# Computed Fermi velocities of some crystals of three elements

Using Quantum ESPRESSO, the Fermi velocities of 13 crystals of three elements were calculated with PBE. The results are set out in the table below. The geometries were not relaxed with the method used here but beforehand with r2SCAN. Note the difference in kind: the mean atomic mass comes from the formula, not from the calculations.

```
crystal  structure  mean atomic mass (u)  mean Fermi velocity (×10⁵ m/s)
Pd2SiGe       P4mm                    78                           7.397
TiWC          P3m1                    81                           2.186
InCuAg2      P-6m2                    99                          10.530
ZrTiN2        R-3m                    42                           6.565
TaAl2Ru      I-4m2                    84                           4.392
CuRuMo2       P4mm                    89                           2.508
HfWN2        P-6m2                    98                           2.829
Ti2CN         Pmm2                    30                           2.297
InCuAg        I4mm                    95                          11.818
ZrWGe2       P-6m2                   105                           3.719
In2SbN       P-4m2                    91                           4.655
Hf2AlCu    Heusler                   112                           2.934
SiGeSn2        R3m                    85                           4.864
```

The Fermi velocity and the mean atomic mass of these crystals do not appear to be related in any clear way. Looking down the column for Fermi velocity, we find the highest value for InCuAg (11.818 ×10⁵ m/s) and the lowest for TiWC (2.186 ×10⁵ m/s). The mean Fermi velocity is 9.001 ×10⁵ m/s for the 3 crystals that contain indium and 3.969 ×10⁵ m/s for the rest of the table.